Work function, surface energy, mean nearest-neighbour distance and density of states near the Fermi level of films with (001) faces

This covers 11 films with (001) faces. For each one the table gives work function, surface energy, mean nearest-neighbour distance and density of states near the Fermi level, calculated with PBEsol in VASP.

| crystal | crystal structure | film | work function (eV) | surface energy (J/m²) | mean nearest-neighbour distance (Å) | DOS within 0.2 eV of the Fermi level (states/eV per atom) |
|---|---|---|---|---|---|---|
| Ta(001) | bcc | 9.8 Å | 3.9 | 2.74 | 2.768 | 0.83 |
| Ni2Si(001) | Pnma | 14.0 Å | 4.6 | 2.34 | 2.290 | 0.46 |
| Ti2N(001) | I4_1/amd | 11.0 Å | 3.6 | 2.15 | 2.038 | 0.61 |
| HfGa2(001) | I4_1/amd | 12.6 Å | 4.0 | 1.52 | 2.768 | 0.32 |
| VC(001) | rock salt | 18.5 Å | 4.3 | 1.48 | 2.020 | 0.54 |
| LaSi(001) | Pnma | 12.0 Å | 3.2 | 1.22 | 2.756 | 0.94 |
| Au(001) | fcc | 6.1 Å | 5.3 | 1.20 | 2.860 | 0.31 |
| CoSb2(001) | P2_1/c | 11.5 Å | 4.5 | 0.99 | 2.457 | 0.46 |
| Ni3Sn2Bi2(001) | C2/m | 15.7 Å | 4.2 | 0.79 | 2.598 | 0.51 |
| In(001) | bcc | 5.6 Å | 4.2 | 0.54 | 3.199 | 0.60 |
| Ni2PdSb4(001) | C2/m | 5.3 Å | 4.4 | 0.39 | 2.574 | 0.36 |

If you sort by density of states near the Fermi level, the work function mostly drops as you go. A higher density of states near the Fermi level tends to mean a smaller work function. HfGa2(001) and VC(001) are a counterexample. With 0.54 states/eV per atom against 0.32 states/eV per atom, VC(001) has the higher density of states near the Fermi level. But its work function is larger: 4.3 eV, against 4.0 eV for HfGa2(001). LaSi(001) has the smallest work function here, 3.2 eV. At the other end is Au(001), with 5.3 eV.